### A worked example: outward shift of the neighbours, defect formation energy and maximum shift of a host atom in ruthenium vacancies

We calculated the outward shift of the neighbours, defect formation energy and maximum shift of a host atom of 9 ruthenium vacancies with PET-MAD-S 1.6, running the calculations in UPET. The table gathers the results.

| crystal | crystal structure | defect | mean outward shift of neighbours (Å) | defect formation energy (eV) | max. shift of a host atom (Å) |
|---|---|---|---|---|---|
| Ru4Si3Ge | R3 | Ru vacancy (next to 2 Ge, 6 Ru and 5 Si), cell of 31 atoms | -0.064 | 1.418 | 0.220 |
| AlRhRu | I4mm | Ru vacancy, cell of 26 atoms | 0.001 | 0.865 | 0.146 |
| BaRu2As2 | I4/mmm | Ru vacancy, cell of 24 atoms | -0.068 | 1.048 | 0.096 |
| RuMoN2 | P6_3/mmc | Ru vacancy, cell of 31 atoms | 0.029 | -3.331 | 0.082 |
| Al4CuRu | R-3m | Ru vacancy, cell of 23 atoms | 0.044 | 1.762 | 0.057 |
| TaRu3 | Cu3Au type | Ru vacancy, cell of 31 atoms | -0.019 | 1.874 | 0.046 |
| Nb3Ru | P4/mmm | Ru vacancy, cell of 31 atoms | -0.041 | 3.093 | 0.045 |
| V2RuMo | Heusler | Ru vacancy, cell of 31 atoms | -0.028 | 3.728 | 0.028 |
| Al2RhRu | P4/mmm | Ru vacancy, cell of 31 atoms | -0.008 | 1.634 | 0.026 |

- As a rough rule, crystals with a larger maximum shift of a host atom tend to have a lower defect formation energy.
- Not every pair follows this rule. The Ru vacancy in Ru4Si3Ge has a larger maximum shift of a host atom than the Ru vacancy in RuMoN2 (0.220 Å against 0.082 Å), yet its defect formation energy is higher: 1.418 eV against -3.331 eV.
- The largest maximum shift of a host atom belongs to the Ru vacancy in Ru4Si3Ge (0.220 Å), the smallest to the Ru vacancy in Al2RhRu (0.026 Å).

These are neutral defects. Their energies are for exchanging atoms with the pure elements.